**Crystals of space group R-3m: formation energy, density, density of states near the Fermi level and mean nearest-neighbour distance**

I ran r2SCAN+rVV10 calculations in the unnamed code for 9 crystals of space group R-3m. The table gives their formation energy, density, density of states near the Fermi level and mean nearest-neighbour distance.

| crystal | formation energy (eV/atom) | density (g/cm³) | DOS within 0.2 eV of the Fermi level (states/eV per atom) | mean nearest-neighbour distance (Å) |
|---|---|---|---|---|
| Hf2GaC | -0.86 | 11.40 | 0.3 | 2.4230 |
| GeSb2S4 | -0.13 | 4.65 | 0.4 | 2.5213 |
| Bi3Se4 | -0.34 | 7.69 | 0.4 | 2.9049 |
| InPd | -0.44 | 10.28 | 0.4 | 2.7805 |
| InCu | 0.18 | 8.50 | 0.4 | 2.7581 |
| Al4CoIr2 | -0.76 | 9.22 | 0.5 | 2.4971 |
| Y4Te3 | -1.31 | 5.78 | 0.6 | 3.0529 |
| V2GaC | -0.55 | 6.45 | 0.6 | 2.1804 |
| Ta2Al3Co | -0.41 | 9.62 | 0.7 | 2.5869 |

InCu has the highest formation energy in the table, at 0.18 eV/atom. Y4Te3 has the lowest, at -1.31 eV/atom. There is no clear link between density of states near the Fermi level and formation energy among these crystals.